Calculated density of states near the Fermi level and work function for films that contain silicon

Below are the density of states near the Fermi level and work function of 14 films that contain silicon. Each value comes from an LDA calculation carried out in GPAW with local orbitals. The geometries were taken from an earlier relaxation with PBEsol, a method different from the one used here.

```
crystal          crystal structure                     film  DOS within 0.2 eV of the Fermi level (states/eV per atom)  work function (eV)
TiSi(010)                        –   8 Å, Ti at the surface                                                       0.85                3.82
TiNbSi2(010)                     –   8 Å, Nb at the surface                                                       0.81                4.12
TaNbSi4(0001)                    –   9 Å, Ta at the surface                                                       0.77                4.41
TiNbSi4(0001)                    –   9 Å, Ti at the surface                                                       0.77                4.12
NbSi2(0001)                      –   9 Å, Nb at the surface                                                       0.77                4.25
Ca3Y2Si5(100)                    –   11 Å, Y at the surface                                                       0.73                3.93
Ba2Ca3Si5(100)                   –  11 Å, Ba at the surface                                                       0.71                2.90
HfTiSi2(010)                     –   8 Å, Hf at the surface                                                       0.71                3.80
TiTaSi2(010)                     –   8 Å, Ta at the surface                                                       0.71                4.22
NbMoSi4(0001)                    –   9 Å, Mo at the surface                                                       0.63                4.64
CaSi(100)                        –  11 Å, Ca at the surface                                                       0.54                3.64
Sr2Ca3Si5(100)                   –  11 Å, Sr at the surface                                                       0.52                3.34
ZrTiSi2(100)                     –   7 Å, Zr at the surface                                                       0.52                3.79
MgAl2Si2(11-20)              P-3m1                    8.1 Å                                                       0.13                4.44
```

In this table, the density of states near the Fermi level and the work function show no clear relation to each other. Among these crystals, Ba2Ca3Si5(100) has the smallest work function, 2.90 eV, and NbMoSi4(0001) the largest, 4.64 eV.